Crystals that contain titanium: volume per atom and density

The table lists volume per atom and density for 6 crystals that contain titanium, calculated with PBE in VASP. The mean atomic mass is not a result of the calculations, but follows directly from the chemical formula. PBE usually gives volumes slightly larger than measured ones, and so densities that are slightly too low.

| crystal | mean atomic mass (u) | volume per atom (Å³) | density (g/cm³) |
|---|---|---|---|
| TiIn2 (fluorite) | 92.5 | 24.7 | 6.22 |
| Hf2TiB2 (P6/mmm) | 85.3 | 16.3 | 8.71 |
| Ti4B (Im-3m) | 40.5 | 15.8 | 4.25 |
| Ti5Si2S (I4/mcm) | 40.9 | 15.0 | 4.54 |
| Ti2BN3 (P-62m) | 24.8 | 13.5 | 3.04 |
| TiC3 (I4/mmm) | 21.0 | 8.3 | 4.19 |

The volume per atom ranges from 8.3 Å³ for TiC3 to 24.7 Å³ for TiIn2. There is a general tendency for a higher mean atomic mass to go with a larger volume per atom. The tendency does not hold for Ti5Si2S and Ti4B. Although the mean atomic mass of Ti5Si2S is higher (40.9 u compared with 40.5 u), its volume per atom of 15.0 Å³ is smaller than the 15.8 Å³ of Ti4B.